Listed here are 12 films that contain lithium with their ionisation energy, electron affinity and minimum direct gap. All values were calculated with PBE in GPAW. The crystal structures were relaxed with PBEsol before these calculations.

| crystal | crystal structure | film | ionisation energy (eV) | electron affinity (eV) | minimum direct gap (eV) |
|---|---|---|---|---|---|
| LiI(001) | – | 15 Å, Li at the surface | 5.9 | 1.46 | 4.45 |
| LiSnSb(100) | Cmc2_1 | 8.5 Å | 4.2 | 3.73 | 0.71 |
| RbLiF2(001) | C2/c | 7.7 Å | 6.0 | 0.92 | 5.13 |
| LiScS2(11-20) | P-6m2 | 4.3 Å | 5.5 | 3.49 | 2.18 |
| Na2Li3I5(001) | – | 15 Å, Na at the surface | 5.7 | 1.60 | 4.16 |
| LiC(010) | Immm | 7.2 Å | 6.0 | 3.16 | 2.95 |
| LiAlO2(11-20) | R-3m | 5.6 Å | 5.9 | 2.39 | 3.49 |
| Li4NF(001) | I4_1/a | 4.9 Å | 2.5 | 1.71 | 0.79 |
| LiF(110) | rock salt | 9.9 Å | 7.1 | 1.04 | 6.10 |
| Li2BrCl(11-20) | P3m1 | 8.0 Å | 7.2 | 1.86 | 5.37 |
| LiInO2(001) | I4_1/amd | 7.0 Å | 5.3 | 4.27 | 1.56 |
| LiZnN(110) | half-Heusler | 10.3 Å | 3.7 | 3.04 | 0.63 |

At 4.27 eV, the electron affinity of LiInO2(001) is the largest in the table, while RbLiF2(001) has the smallest, 0.92 eV. Where the minimum direct gap is larger, the electron affinity is in most cases smaller.

For LiC(010) and Li4NF(001), the tendency is reversed. Although LiC(010) has the larger minimum direct gap (2.95 eV against 0.79 eV), its electron affinity of 3.16 eV is larger than that of Li4NF(001), 1.71 eV. Likewise, the pair of LiInO2(001) and LiZnN(110) does not follow the pattern, since LiInO2(001) has the larger minimum direct gap (1.56 eV against 0.63 eV) while its electron affinity (4.27 eV) is larger than that of LiZnN(110) (3.04 eV). Averaged over the 3 crystals that contain fluorine, the electron affinity is 1.22 eV, compared with 2.78 eV for the rest.